The change in volume per atom and maximum atomic spin moment of the 10 point defects in crystals that contain hydrogen in the following table are calculated values, obtained with rev-vdW-DF2 as implemented in VASP.

| crystal | crystal structure | defect | change in volume (%) | max. spin moment of an atom (μB) |
|---|---|---|---|---|
| MnH2O2 | C2/m | Ni-doped, cell of 30 atoms | −2.193 | 4.5 |
| H6C6Br3N | P2_1/m | S-doped, cell of 32 atoms | −1.440 | 0.3 |
| CdH2O2 | P-3m1 | Ag-doped, +1% biaxial strain in the (0001) plane, cell of 30 atoms | −0.596 | 0.4 |
| ZnCdH4O4 | P2/m | Cu-doped, cell of 40 atoms | −0.430 | 0.6 |
| NiH2O2 | P-3m1 | 5.56% N, +0.75% biaxial strain in the (0001) plane | 0.371 | 1.6 |
| PbHClO | Pnma | Sb-doped, cell of 32 atoms | 0.405 | 0.3 |
| Mg2H2O3 | P-3m1 | N-doped, cell of 28 atoms | 1.968 | 0.5 |
| ScHO2 | Cmc2_1 | 12.5% N | 2.899 | 0.5 |
| LiHO | P4/nmm | Mn-doped, cell of 48 atoms | 2.917 | 3.8 |
| Mg3H4O5 | P-3m1 | Bi-doped, cell of 48 atoms | 8.230 | 0.3 |

Across these entries, the maximum atomic spin moment does not follow the change in volume per atom in any recognizable way. Similar changes in volume per atom, 2.899 % for ScHO2 with 12.5% N and 2.917 % for Mn-doped LiHO, go here with distinctly different maximum atomic spin moments, 0.5 μB and 3.8 μB. Of all the crystals in the table, Bi-doped Mg3H4O5 shows the largest change in volume per atom (8.230 %) and Ni-doped MnH2O2 the smallest (−2.193 %).